### Band gap and volume per atom of crystals that contain bismuth

We calculated the band gap and volume per atom of 10 crystals that contain bismuth. The method was optB86b-vdW. The program was VASP 6.6.1. The results are collected in the table below.

```
crystal       structure  band gap (eV)  volume per atom (Å³)
Bi4TeSe5             Cm            0.2                30.250
GeBi2Te2Se2       I-4m2            0.0                31.096
ThBi          NiAs type            0.0                34.505
Th2BiN2          I4/mmm            0.0                22.996
Cd2Bi2BrClO4         Pm            2.8                19.711
Bi4Te4SeS          P2/m            0.2                32.125
BaAgBi         P6_3/mmc            0.0                32.571
Bi3SbS6            R-3m            0.4                25.602
Bi2Te2Se             Cm            0.3                33.250
TiBiO3             R-3c            0.0                12.101
```

The volume per atom is largest for ThBi. Its value is 34.505 Å³. The volume per atom is smallest for TiBiO3. Its value is 12.101 Å³. Next, compare the band gap with the volume per atom. In this table, the two show no clear relation. The table contains 4 crystals that contain selenium. For these, the mean volume per atom comes to 31.680 Å³. For all others it comes to 24.581 Å³.